## Computed band gap, electron affinity and ionisation energy across films that contain fluorine

We ran PBEsol calculations in GPAW 26.7.0 for 6 films that contain fluorine. The table gives the resulting band gap, electron affinity and ionisation energy for each of them. All calculations start from structures relaxed earlier with LDA.

| crystal | crystal structure | film | band gap (eV) | electron affinity (eV) | ionisation energy (eV) |
|---|---|---|---|---|---|
| PbClF(100) | P4/nmm | 10.0 Å | 3.367 | 2.9 | 6.2 |
| Na2YSbF8(11-20) | – | 8 Å, Sb at the surface | 4.737 | 1.7 | 6.5 |
| NaYF4(11-20) | – | 8 Å, Y at the surface | 6.158 | 1.2 | 7.4 |
| Na2YTlF8(11-20) | – | 8 Å, Tl at the surface | 3.600 | 4.2 | 7.8 |
| CaF2(111) | fluorite | 9.2 Å | 6.910 | 1.2 | 8.1 |
| Na2YScF8(11-20) | – | 8 Å, Sc at the surface | 6.539 | 1.6 | 8.2 |

The band gap and the electron affinity pull in opposite directions. A larger band gap usually means a smaller electron affinity. An exception to this trend shows up with Na2YTlF8(11-20) and PbClF(100). Although Na2YTlF8(11-20) has the larger band gap of the two (3.600 eV against 3.367 eV), its electron affinity is larger, at 4.2 eV against 2.9 eV.